The band gap and effective electron mass of crystals that contain germanium

Calculations with PBE in VASP 6.6.1 supplied the band gap and effective electron mass for the 6 crystals that contain germanium listed here. Relaxation of the crystal structures preceded these calculations and was carried out with LDA. No calculation was needed for the mean atomic mass, which is fixed by the composition of each crystal.

```
crystal,structure,band gap (eV),mean atomic mass (u),electron mass (mₑ)
Hf2SiGeO8,I-4,4.64,48.8,1.2
Si9Ge3N16,P1,4.18,24.8,0.5
Si2GeN4,P1,3.97,26.4,0.5
Si3Ge9N16,P1,3.17,34.4,0.3
Si3Ge3N8,Imm2,2.34,29.6,0.4
SiGeSn2O8,I-4,2.02,38.8,0.2
```

- Of all the entries, Hf2SiGeO8 shows the largest effective electron mass and SiGeSn2O8 the smallest: 1.2 mₑ against 0.2 mₑ.
- Crystals with a larger effective electron mass tend, on the whole, to have a larger band gap as well.
- The tendency does not hold everywhere. For Si3Ge3N8, the effective electron mass is 0.4 mₑ, above the 0.3 mₑ of Si3Ge9N16, but the band gap of Si3Ge3N8, 2.34 eV, is smaller than that of Si3Ge9N16, 3.17 eV.